Crystals of space group Cmcm and their calculated volume per atom and density

I used SevenNet 0.13.0 with SevenNet-0 to calculate the volume per atom and density of 18 crystals of space group Cmcm, and the table lists the results. The mean atomic mass in the table is not a result of the calculations but follows from the chemical formula.

| crystal | volume per atom (Å³) | density (g/cm³) | mean atomic mass (u) |
|---|---|---|---|
| NaLiH4Cl2O2 | 13.1 | 1.7 | 14 |
| ScCN2F | 10.9 | 3.2 | 21 |
| CoSO4 | 11.5 | 3.7 | 26 |
| VB | 9.1 | 5.6 | 31 |
| NaNbO3 | 12.4 | 4.4 | 33 |
| NiB | 8.0 | 7.2 | 35 |
| Sc2SnO5 | 13.8 | 4.3 | 36 |
| Zr3N2O3 | 14.8 | 4.9 | 44 |
| Na2ZnGe | 23.9 | 3.2 | 46 |
| LiTaO3 | 14.6 | 5.4 | 47 |
| K2PbO3 | 19.8 | 4.7 | 56 |
| Ti2GaFeCo2 | 13.0 | 7.2 | 57 |
| MgHf2O5 | 13.5 | 7.1 | 58 |
| SrSi | 27.9 | 3.4 | 58 |
| CoCu2Sn | 13.9 | 9.1 | 76 |
| HfSi2 | 16.4 | 7.9 | 78 |
| Hf3Co2Si3 | 15.2 | 10.1 | 92 |
| HfGe2 | 18.2 | 9.9 | 108 |

Where one crystal has a higher mean atomic mass than another, its volume per atom is in most cases larger too. The tendency does not hold for CoCu2Sn and Na2ZnGe. The mean atomic mass is 76 u for CoCu2Sn and 46 u for Na2ZnGe, so it is higher for CoCu2Sn, whereas the volume per atom of CoCu2Sn (13.9 Å³) is smaller than that of Na2ZnGe (23.9 Å³). Taking the 3 crystals that contain silicon as a group, I obtain a mean volume per atom of 19.8 Å³, against 14.0 Å³ for all other entries. Not all of these crystals are necessarily possible to make, and calculations of this kind do not settle the question. Some exist only on paper.